## Crystals of space group P-43m: mean nearest-neighbour distance and density

Below you will find 7 crystals of space group P-43m, together with their mean nearest-neighbour distance and density. These numbers were calculated using GPAW and rSCAN. Only the mean atomic mass column was not calculated in this way: it is taken from the formula.

```
crystal   mean atomic mass (u)  mean nearest-neighbour distance (Å)  density (g/cm³)
Ga3InSb4                101.38                               2.6867            5.554
In4As3P                  89.38                               2.5966            5.375
NbCu3Se4                 74.93                               2.4453            5.473
Al3GaP4                  34.32                               2.3685            2.780
Ge7C                     65.05                               2.2321            5.462
Be4TeS3                  32.48                               2.1772            3.303
SiC7                     14.02                               1.6267            3.414
```

The density ranges from 2.780 g/cm³ for Al3GaP4 up to 5.554 g/cm³ for Ga3InSb4. Broadly speaking, where the mean atomic mass is higher, the density is higher as well. Compare Al3GaP4 with SiC7. Although Al3GaP4 has the higher mean atomic mass of the two (34.32 u and 14.02 u), its density of 2.780 g/cm³ is lower than the 3.414 g/cm³ of SiC7. Why is Al3GaP4 less dense than SiC7 when its atoms are heavier? Its volume per atom is 20.50 Å³, against 6.82 Å³ for SiC7. Density is the mean atomic mass divided by the volume per atom, so the extra room more than makes up for the extra mass.